Band gaps for a set of crystals that contain yttrium

We calculated the band gaps of 12 crystals that contain yttrium with LDA in GPAW and give the results in the table. Before these calculations, the structures had been relaxed with r2SCAN. The mean atomic mass is not a calculated result. It follows directly from the formula.

```
crystal                   mean atomic mass (u)  band gap (eV)
YTaNi2Sn2 (R3m)                          104.1           0.33
Y3AgAs2Te2 (P-4m2)                        97.5           0.93
CaY2Se4 (spinel)                          76.3           2.02
RbYBr2Cl2 (R3m)                           67.5           3.90
YTaO4 (P2/c)                              55.6           3.95
Y2InCu3O6 (C2/m)                          48.3           1.89
KYSn2O6 (Amm2)                            46.1           1.41
YOF (half-Heusler)                        41.3           5.62
YNi2B2C (I4/mmm)                          40.0           0.00
YC2 (I4/mmm)                              37.6           0.00
YAlO3 (cubic perovskite)                  32.8           2.78
YH2Cl (P6/mmm)                            31.6           0.00
```

The 5 crystals that contain oxygen have a mean band gap of 3.13 eV, the others one of 1.03 eV. There is no clear connection here between the mean atomic mass and the band gap.